The density, maximum atomic spin moment and formation energy of 8 crystals of space group R3 were computed with PBE. SIESTA was used for all runs, and the table shows the results.

| crystal | density (g/cm³) | max. spin moment of an atom (μB) | formation energy (eV/atom) |
|---|---|---|---|
| LaFeBi2O6 | 7.6 | 4.02 | -1.71 |
| Ti2FeNiO6 | 4.9 | 3.74 | -2.30 |
| Ti2CrNiO6 | 4.9 | 2.68 | -2.43 |
| VIr3O6 | 10.9 | 1.87 | -0.91 |
| Ti3VO6 | 4.6 | 1.81 | -2.92 |
| Ti2ZnNiO6 | 5.0 | 1.55 | -2.41 |
| TiAl3O6 | 4.0 | 0.86 | -2.89 |
| Sc2TiBiO6 | 5.8 | 0.26 | -2.80 |

The density ranges from 4.0 g/cm³ for TiAl3O6 to 10.9 g/cm³ for VIr3O6. In general, a higher formation energy goes with a higher density. Ti2FeNiO6 and Sc2TiBiO6 break the tendency. With -2.30 eV/atom, Ti2FeNiO6 has a higher formation energy than Sc2TiBiO6, which has -2.80 eV/atom. Yet the density of Ti2FeNiO6, 4.9 g/cm³, is lower than that of Sc2TiBiO6, 5.8 g/cm³.